### Silicon vacancies: density of states near the Fermi level and maximum shift of a host atom

The table below lists the density of states near the Fermi level and maximum shift of a host atom of 14 silicon vacancies. All values were calculated with PBEsol in GPAW 26.7.0.

```
crystal     crystal structure                                                           defect  DOS within 0.4 eV of the Fermi level (states/eV per atom)  max. shift of a host atom (Å)
VPtSi            half-Heusler                                     Si vacancy, cell of 23 atoms                                                       0.88                           0.06
Ti4Si3Ge                 Fmmm       Si vacancy (next to 2 Ge, 2 Si and 8 Ti), cell of 31 atoms                                                       0.69                           0.06
WSi2                   I4/mmm                                     Si vacancy, cell of 26 atoms                                                       0.33                           0.14
W3MoSi7Ge                Pmm2                       Si vacancy (site 4 of 5), cell of 23 atoms                                                       0.35                           0.14
W3MoSi6Ge2                 Pm        Si vacancy (next to 1 Mo, 5 Si and 4 W), cell of 23 atoms                                                       0.37                           0.15
TiWSi4                   F222        Si vacancy (next to 9 Si, 3 Ti and 2 W), cell of 35 atoms                                                       0.34                           0.16
W2MoSi5Ge                  Cm  Si vacancy (next to 3 Ge, 1 Mo, 2 Si and 4 W), cell of 26 atoms                                                       0.37                           0.20
Si4GeC                   P3m1                       Si vacancy (site 3 of 4), cell of 23 atoms                                                       0.22                           0.44
Si3Ge2C                  Imm2                       Si vacancy (next to 1 C), cell of 29 atoms                                                       0.19                           0.47
Si4Ge3Sn                 P3m1                       Si vacancy (site 4 of 4), cell of 31 atoms                                                       0.18                           0.47
Si4Ge3C                  Amm2                       Si vacancy (next to 1 C), cell of 31 atoms                                                       0.20                           0.70
Si7Ge                      R3                       Si vacancy (site 3 of 3), cell of 31 atoms                                                       0.19                           1.05
Si2GeC                 P6_3mc                       Si vacancy (3-fold site), cell of 31 atoms                                                       0.19                           1.87
Li2Ga2SiGe              P-4m2                                     Si vacancy, cell of 23 atoms                                                       0.15                           1.96
```

The density of states near the Fermi level runs from 0.15 states/eV per atom for the Si vacancy in Li2Ga2SiGe up to 0.88 states/eV per atom for the Si vacancy in VPtSi. Crystals with a larger maximum shift of a host atom mostly have a lower density of states near the Fermi level. The trend is not followed by the Si vacancy in W2MoSi5Ge and the Si vacancy in WSi2. The maximum shift of a host atom of the Si vacancy in W2MoSi5Ge is larger (0.20 Å, against 0.14 Å for the Si vacancy in WSi2), while the density of states near the Fermi level of the Si vacancy in W2MoSi5Ge, at 0.37 states/eV per atom, is higher than the 0.33 states/eV per atom of the Si vacancy in WSi2. We can split the table into two groups: 11 crystals that contain germanium, with a mean density of states near the Fermi level of 0.28 states/eV per atom, and the rest, with a mean of 0.52 states/eV per atom.